A table of bulk modulus and Debye temperature for crystals that contain gallium

Using GPAW with PBEsol, we obtained the bulk modulus and Debye temperature of 11 crystals that contain gallium, listed below.

```
crystal           structure  bulk modulus (GPa)  elastic Debye temperature (K)
LiGaC          half-Heusler                 131                            762
MnGaCo2             Heusler                 222                            483
Ga2SiS                I-42d                  69                            363
AlGa5As6               P3m1                  71                            336
GaAs            zinc blende                  71                            329
GaAs               wurtzite                  71                            326
AlGa2Ag3S6             P31m                  86                            308
AlGa3Sb4              P-43m                  54                            262
Ga2AgAsSeS           C222_1                  69                            255
AlGaIn2Sb4            I-42m                  46                            225
Ga2CuAgTe2Se2            C2                  59                            221
```

The bulk modulus ranges from 46 GPa for AlGaIn2Sb4 to 222 GPa for MnGaCo2. The bulk modulus and the Debye temperature broadly rise together: where the bulk modulus is higher, the Debye temperature is mostly higher. For AlGa2Ag3S6 and Ga2SiS the pattern is reversed: AlGa2Ag3S6 leads in bulk modulus (86 GPa against 69 GPa), yet its Debye temperature is lower (308 K against 363 K).